## A table of band gap and effective electron mass for crystals of space group Pm that contain nitrogen

The table lists the band gap and effective electron mass of 13 crystals of space group Pm that contain nitrogen. All values were calculated with PBE in GPAW 26.7.0. We used structures relaxed with PBEsol.

```
crystal     band gap (eV)  electron mass (mₑ)
ZrSi5N8              2.67                1.14
Si3Ge2PbN8           1.45                0.45
Y6ZnSiN8             1.29                0.40
AlGa2BN4             2.60                0.36
ZrZnAl2N4            2.47                0.35
Si2Ge3SnN8           2.23                0.31
ZnAl2SiN4            2.47                0.31
ZnAl2GeN4            1.57                0.24
MgScGaSnN4           1.30                0.23
YAlGa2N4             1.37                0.19
YMgGaSnN4            0.86                0.18
ZnAl2SnN4            0.82                0.17
YAlIn2N4             0.76                0.15
```

The band gap is largest for ZrSi5N8, at 2.67 eV, and smallest for YAlIn2N4, at 0.76 eV. Crystals with a larger effective electron mass tend to have a larger band gap. Compare Y6ZnSiN8 with ZnAl2GeN4. The effective electron mass of Y6ZnSiN8 is larger, at 0.40 mₑ against 0.24 mₑ. But its band gap is smaller, at 1.29 eV against 1.57 eV. Along ZnAl2SiN4 2.47 eV, ZnAl2GeN4 1.57 eV, ZnAl2SnN4 0.82 eV, the band gap goes down at each step. The series differs in one element, which moves down its group.

Band gaps calculated with PBE tend to be too small.